Below are the surface energy, mean nearest-neighbour distance and density of states near the Fermi level for 18 films with (010) faces. All values come from PBEsol calculations that I ran in GPAW 26.7.0.

<table>
<tr><th>crystal</th><th>crystal structure</th><th>film</th><th>surface energy (J/m²)</th><th>mean nearest-neighbour distance (Å)</th><th>DOS within 0.2 eV of the Fermi level (states/eV per atom)</th></tr>
<tr><td>NiPdSi2(010)</td><td>P2_1/m</td><td>10.2 Å</td><td>1.82</td><td>2.29</td><td>0.37</td></tr>
<tr><td>Ge5C3(010)</td><td>Cm</td><td>8.4 Å</td><td>0.52</td><td>1.87</td><td>0.18</td></tr>
<tr><td>Co2Ge(010)</td><td>Pnma</td><td>7.6 Å</td><td>2.15</td><td>2.35</td><td>1.11</td></tr>
<tr><td>TiAl6Ni(010)</td><td>C2/m</td><td>5.9 Å</td><td>1.50</td><td>2.57</td><td>0.65</td></tr>
<tr><td>TiPdSi2(010)</td><td>P2_1/m</td><td>3.5 Å</td><td>1.56</td><td>2.45</td><td>0.78</td></tr>
<tr><td>TiPtSi2(010)</td><td>Pmn2_1</td><td>5.5 Å</td><td>1.84</td><td>2.49</td><td>0.81</td></tr>
<tr><td>CuIrGe2(010)</td><td>Pnnm</td><td>9.8 Å</td><td>1.36</td><td>2.45</td><td>0.55</td></tr>
<tr><td>CuSe2(010)</td><td>Pnnm</td><td>6.1 Å</td><td>0.23</td><td>2.42</td><td>0.51</td></tr>
<tr><td>SiGeC(010)</td><td>Imm2</td><td>5.1 Å</td><td>1.66</td><td>2.01</td><td>0.42</td></tr>
<tr><td>WP2(010)</td><td>Cmc2_1</td><td>16.7 Å</td><td>1.71</td><td>2.27</td><td>0.32</td></tr>
<tr><td>SrAl2Ga2(010)</td><td>Imm2</td><td>4.5 Å</td><td>0.90</td><td>2.77</td><td>0.60</td></tr>
<tr><td>CoNiSiGe(010)</td><td>Pmn2_1</td><td>10.5 Å</td><td>2.42</td><td>2.30</td><td>0.77</td></tr>
<tr><td>CuAuSn2(010)</td><td>Pnnm</td><td>14.6 Å</td><td>0.78</td><td>2.66</td><td>0.40</td></tr>
<tr><td>WMo(010)</td><td>Cmmm</td><td>4.4 Å</td><td>3.21</td><td>2.57</td><td>1.05</td></tr>
<tr><td>Hf4ZnSn(010)</td><td>C2/m</td><td>5.4 Å</td><td>2.02</td><td>2.88</td><td>1.04</td></tr>
<tr><td>Ru2AsP(010)</td><td>Pmn2_1</td><td>11.2 Å</td><td>2.11</td><td>2.38</td><td>0.82</td></tr>
<tr><td>VW2Si6(010)</td><td>Immm</td><td>3.9 Å</td><td>2.57</td><td>2.49</td><td>1.16</td></tr>
<tr><td>AlMo3(010)</td><td>Immm</td><td>8.8 Å</td><td>2.66</td><td>2.62</td><td>0.86</td></tr>
</table>

Of all entries, WMo(010) shows the highest surface energy (3.21 J/m²), while CuSe2(010) shows the lowest surface energy (0.23 J/m²). In general, a higher surface energy goes with a higher density of states near the Fermi level in this set, with some exceptions. One exception is NiPdSi2(010): its surface energy is higher than that of SrAl2Ga2(010) (1.82 J/m² against 0.90 J/m²), yet its density of states near the Fermi level is lower (0.37 states/eV per atom against 0.60 states/eV per atom). The same happens with WP2(010) and CuIrGe2(010). Although WP2(010) has the higher surface energy (1.71 J/m² versus 1.36 J/m²), its density of states near the Fermi level is lower: 0.32 states/eV per atom against 0.55 states/eV per atom for CuIrGe2(010). I split the table into the 3 crystals that contain copper and the remainder. The mean surface energy is 0.79 J/m² in the first group and 1.91 J/m² in the second.